**Worked example: band gaps of crystals that contain arsenic**

For this exercise we calculated the band gaps of 11 crystals that contain arsenic with PBE, using Quantum ESPRESSO, and collected the results in the table. Each crystal structure was first relaxed with PBEsol, and the calculations started from these geometries. No calculation is behind the mean atomic mass. The formula of each crystal determines it.

| crystal | structure | band gap (eV) | mean atomic mass (u) |
|---|---|---|---|
| LiPbAs | P4_2/mmc | 0.00 | 96 |
| TaAs | WC type | 0.00 | 128 |
| MnCrNi2As2 | Pm | 0.00 | 62 |
| SrCd2As2 | P-3m1 | 0.27 | 92 |
| Al4AsP3 | P-43m | 1.29 | 34 |
| BaSrNiAsO6 | F-43m | 0.00 | 45 |
| RbSr2AsI2 | P-6m2 | 0.90 | 98 |
| Al5AsP4 | I-4 | 1.55 | 33 |
| Ga2In2Sb3As | Amm2 | 0.00 | 101 |
| BaLi2MgAsPO8 | P3 | 4.51 | 29 |
| KZnAs | P6_3/mmc | 0.46 | 60 |

Split the table into the 3 crystals that contain phosphorus and the rest. The mean band gap is 2.45 eV in the first group and 0.20 eV in the second. Compare the band gap with the mean atomic mass: where the first is larger, the second is usually lower. Compare RbSr2AsI2 with BaSrNiAsO6. Although RbSr2AsI2 has the larger band gap of the two (0.90 eV against 0.00 eV), its mean atomic mass of 98 u is higher than the 45 u of BaSrNiAsO6.

Band gaps from PBE tend to come out smaller than measured values. A calculation like this cannot show that a crystal can be made, and some of the crystals listed have so far existed only on paper.